Crystals of space group Pm: mean nearest-neighbour distance and density

The table below lists the mean nearest-neighbour distance and density of 10 crystals of space group Pm. All values were calculated with PET-OMAD-S+D3(BJ) in UPET.

| crystal | mean nearest-neighbour distance (Å) | density (g/cm³) |
|---|---|---|
| Cd2Hg2Te3S | 2.64 | 7.0 |
| Si5SnN8 | 1.75 | 4.0 |
| Bi4SeS5 | 2.75 | 7.3 |
| AlGa6InN8 | 1.93 | 6.0 |
| SiGe5N8 | 1.80 | 5.0 |
| Si7PbC8 | 1.89 | 4.7 |
| Si3Ge2SnN8 | 1.77 | 4.7 |
| Mo4Se5S3 | 2.43 | 6.8 |
| ZnCdSeS | 2.39 | 5.3 |
| Al2GaInN4 | 1.92 | 5.2 |

In general, the mean nearest-neighbour distance tends to be larger where the density is higher. This is a tendency, not a strict rule. The trend does not hold everywhere. Compared with ZnCdSeS, AlGa6InN8 has a higher density (6.0 g/cm³ against 5.3 g/cm³), but its mean nearest-neighbour distance is smaller (1.93 Å against 2.39 Å). When the mean density is taken separately, 4.6 g/cm³ is obtained for the 4 crystals that contain silicon and 6.3 g/cm³ for the others. Calculations like these are not able to show that every one of these crystals can be made. A number of them exist only on paper.